Listed are 8 point defects in crystals that contain phosphorus with their distance to the site's neighbours and maximum gap near the Fermi level, as calculated with r2SCAN in VASP.

| crystal | crystal structure | defect | mean distance to neighbours (Å) | max. gap near the Fermi level (eV) |
|---|---|---|---|---|
| AlInSbP | P3m1 | Pb-doped, cell of 36 atoms | 2.8243 | 0.312 |
| Al6SbAs4P | C222 | 25% Te | 2.7395 | 1.026 |
| Al2GaAsP2 | Imm2 | Sn-doped, cell of 30 atoms | 2.5692 | 1.730 |
| CdGeP2 | I-42d | As-doped, cell of 32 atoms | 2.5243 | 1.159 |
| Ag3PS4 | Pmn2_1 | Sb-doped, cell of 32 atoms | 2.5236 | 0.812 |
| Li4Zn4As3P | P-43m | Cu-doped, cell of 24 atoms | 2.4961 | 1.220 |
| CdP2 | Pna2_1 | 12.5% Au | 2.4762 | 1.486 |
| AlInP2 | Cm | 11.1% Zn | 2.4070 | 1.819 |

Crystals with a larger distance to the site's neighbours generally have a smaller maximum gap near the Fermi level. Although the distance to the site's neighbours of Sn-doped Al2GaAsP2 is larger than that of Sb-doped Ag3PS4 (2.5692 Å against 2.5236 Å), its maximum gap near the Fermi level is larger (1.730 eV against 0.812 eV).